Films that contain molybdenum: density of states near the Fermi level and surface energy

Calculated values of density of states near the Fermi level and surface energy are given for 21 films that contain molybdenum. The calculations used PBEsol in the unnamed plane-wave code.

```
crystal          crystal structure    film  DOS within 0.2 eV of the Fermi level (states/eV per atom)  surface energy (J/m²)
TiNb2Mo3(110)               P4/mmm   4.5 Å                                                      1.513                    2.7
Ni4Mo(101)                    I4/m   6.0 Å                                                      1.312                    3.2
TiNi2Pt2Mo(010)                 Cm   4.1 Å                                                      1.213                    2.6
WMo2(010)                     C2/m   4.4 Å                                                      1.054                    3.2
Ru2Mo(110)                    C2/m  10.5 Å                                                      1.022                    3.4
W2Mo(10-10)              CdI2 type   3.9 Å                                                      1.015                    3.7
Al3Ru4Mo(100)               I4/mmm   6.4 Å                                                      0.962                    2.7
IrMo(10-10)                   R-3m   4.7 Å                                                      0.891                    2.9
Mo5As4(110)                   I4/m   6.8 Å                                                      0.888                    1.3
W3Mo2(010)                    Fmmm   6.7 Å                                                      0.873                    3.5
TiAlMoC(11-20)               P-3m1   6.0 Å                                                      0.796                    2.8
Mo2C(10-10)                  P-31m  13.5 Å                                                      0.734                    3.4
TaW3Mo(010)                   Fmm2   9.0 Å                                                      0.723                    3.3
Ta5W4Mo(101)                P4/mmm  12.6 Å                                                      0.721                    3.7
WMoC(001)                 P2_12_12   6.0 Å                                                      0.679                    3.6
TiMo3N2(010)                  Imm2   6.3 Å                                                      0.662                    2.2
Ti2MoSi6(001)                 C222  12.9 Å                                                      0.613                    2.2
NbMoAs2(10-10)               P-3m1  14.4 Å                                                      0.529                    1.6
W2MoSi5Ge(010)                  Cm   4.5 Å                                                      0.528                    2.3
W4Mo(0001)                    R-3m  18.2 Å                                                      0.478                    3.8
TaMoN(110)                  P4/nmm   8.7 Å                                                      0.476                    2.6
```

In this table the surface energy and the density of states near the Fermi level show no clear relation. Crystals that contain tungsten (8 in the table) average 3.4 J/m² in surface energy, and the rest 2.6 J/m². The highest surface energy belongs to W4Mo(0001) and the lowest surface energy to Mo5As4(110).